We computed the maximum gap near the Fermi level and distance to the site's neighbours of 11 point defects in crystals that contain hafnium with PBE in Quantum ESPRESSO. The values are listed below.

| crystal | crystal structure | defect | max. gap near the Fermi level (eV) | mean distance to neighbours (Å) |
|---|---|---|---|---|
| Hf3GeO8 | P-43m | 16.7% Zr | 4.031 | 2.24 |
| La2Hf2O7 | Fd-3m | N-doped, cell of 44 atoms | 4.134 | 2.36 |
| HfSeS | – | As-doped, sheet, cell of 36 atoms | 0.777 | 2.65 |
| ZrHfO4 | P-4m2 | 25% F | 3.516 | 2.22 |
| HfTiO4 | Cm | 12.5% N | 1.624 | 2.12 |
| HfSn3O8 | P2/m | 6.25% N | 1.020 | 2.13 |
| HfSiC2 | R3m | Sb-doped, +2.25% biaxial strain in the (0001) plane, cell of 28 atoms | 1.054 | 2.23 |
| BaSrHfTiO6 | F-43m | F-doped, cell of 40 atoms | 2.581 | 2.16 |
| HfTi3O8 | Cm | 16.7% Nb | 2.476 | 2.00 |
| Zr3HfO8 | I-42m | Y-doped, cell of 24 atoms | 4.130 | 2.27 |
| HfO2 | P2_1/c | H-doped, cell of 24 atoms | 3.791 | 2.12 |

We find no clear connection between the distance to the site's neighbours and the maximum gap near the Fermi level for these crystals.